The table lists 10 point defects in crystals that contain sulfur with their change in volume per atom and distance to the site's neighbours. All values were calculated with PBEsol in the unnamed plane-wave code.

| crystal | crystal structure | defect | change in volume (%) | mean distance to neighbours (Å) |
|---|---|---|---|---|
| Cd2SeS | P4/mmm | Cl-doped, cell of 32 atoms | 1.1 | 2.89 |
| ZnS | P6_3mc | Ir-doped, cell of 48 atoms | 0.0 | 2.32 |
| Pd4S | P-42_1c | P-doped, cell of 40 atoms | -0.1 | 2.37 |
| V5S4 | I4/m | Se-doped, cell of 27 atoms | 1.0 | 2.48 |
| ScS | rock salt | In-doped, cell of 54 atoms | 1.6 | 2.70 |
| CdS | zinc blende | Sc-doped, cell of 32 atoms | 0.9 | 2.45 |
| Mg6Se5S | C2/m | P-doped, cell of 48 atoms | 0.3 | 2.62 |
| MgZn3TeS3 | P3m1 | I-doped, cell of 32 atoms | 1.5 | 2.77 |
| Sc2S3 | Fddd | Cd-doped, cell of 40 atoms | 0.3 | 2.67 |
| Zr5S8 | R-3m | Te-doped, cell of 52 atoms | 1.4 | 2.83 |

The change in volume per atom ranges from -0.1 % for P-doped Pd4S to 1.6 % for In-doped ScS. Compare the change in volume per atom with the distance to the site's neighbours. In most cases the crystal whose change in volume per atom is larger also has the larger distance to the site's neighbours. In-doped ScS is an exception. Its change in volume per atom is larger than that of Cl-doped Cd2SeS (1.6 % against 1.1 %). Yet its distance to the site's neighbours is smaller: 2.70 Å against 2.89 Å.